**Calculated mean nearest-neighbour distance, density and density of states near the Fermi level of crystals that contain carbon**

Calculations with PBE, carried out in VASP, provided the mean nearest-neighbour distance, density and density of states near the Fermi level of the 9 crystals that contain carbon given in the table.

```
crystal,mean nearest-neighbour distance (Å),density (g/cm³),DOS within 0.2 eV of the Fermi level (states/eV per atom)
Ge2Sn3C (P3m1),2.38,5.93,0.310
Si3Pb5C2 (Cm),2.37,7.82,0.373
ZrMoCS (P-6m2),2.32,6.78,0.504
Ta2NbCN2 (P3m1),2.23,12.30,0.410
Cu3HgC (Pm-3m),2.17,10.34,0.313
AlCdNi6C2 (P4/mmm),2.05,7.70,0.551
GaBC (P-6m2),1.98,4.67,0.270
TaVBe2C2 (P-6m2),1.97,8.69,0.492
LaB2C2 (P4/mbm),1.80,5.27,0.196
```

The mean nearest-neighbour distance is largest for Ge2Sn3C (2.38 Å) and smallest for LaB2C2 (1.80 Å). Within this set, the densities and mean nearest-neighbour distances show no evident correlation.

Whether every one of these crystals can be synthesised cannot be determined from such calculations, and some are known only as hypothetical structures.